We calculated the outward shift of the neighbours, defect formation energy and maximum shift of a host atom of 10 aluminium vacancies in crystals that contain oxygen with MACE-MPA-0, using MACE 0.3.16, and the results are collected in the following table.

```
crystal	crystal structure	defect	mean outward shift of neighbours (Å)	defect formation energy (eV)	max. shift of a host atom (Å)
Al2AsPO8	I-4	Al vacancy, cell of 23 atoms	0.0	13.5	0.84
CdAl2O4	spinel	Al vacancy, cell of 27 atoms	0.3	10.4	0.38
Al3GaO6	Cm	Al vacancy (site 3 of 3), cell of 29 atoms	0.2	12.7	0.40
Al2O3	R3m	Al vacancy (5-fold site), cell of 34 atoms	0.1	3.3	0.22
AlPO4	I-4	Al vacancy, −1% biaxial strain in the (001) plane, cell of 29 atoms	-0.2	13.0	0.95
AlGaCu2O4	C2/m	Al vacancy, +2.4% biaxial strain in the (10-10) plane, cell of 31 atoms	0.2	8.8	0.18
AlInCdO4	R3m	Al vacancy, cell of 27 atoms	0.2	11.0	0.29
Sr3AlO	Pm-3m	Al vacancy, cell of 39 atoms	0.1	1.0	0.09
MgZnAl4O8	F-43m	Al vacancy, cell of 27 atoms	0.2	12.0	0.25
Zr10Al6O	P-31m	Al vacancy, cell of 33 atoms	0.0	2.2	0.41
```

There is a tendency for the defect formation energy to increase along with the maximum shift of a host atom: crystals with a larger maximum shift of a host atom mostly have a higher defect formation energy. An exception is the Al vacancy in Zr10Al6O: its maximum shift of a host atom (0.41 Å) is larger than that of the Al vacancy in MgZnAl4O8 (0.25 Å), yet its defect formation energy (2.2 eV) is lower than that of the Al vacancy in MgZnAl4O8 (12.0 eV). Of all entries, the Al vacancy in Al2AsPO8 shows the highest defect formation energy, 13.5 eV, and the Al vacancy in Sr3AlO the lowest, 1.0 eV. The defects considered are in the neutral charge state. Their energies are given for atoms exchanged with the pure elements.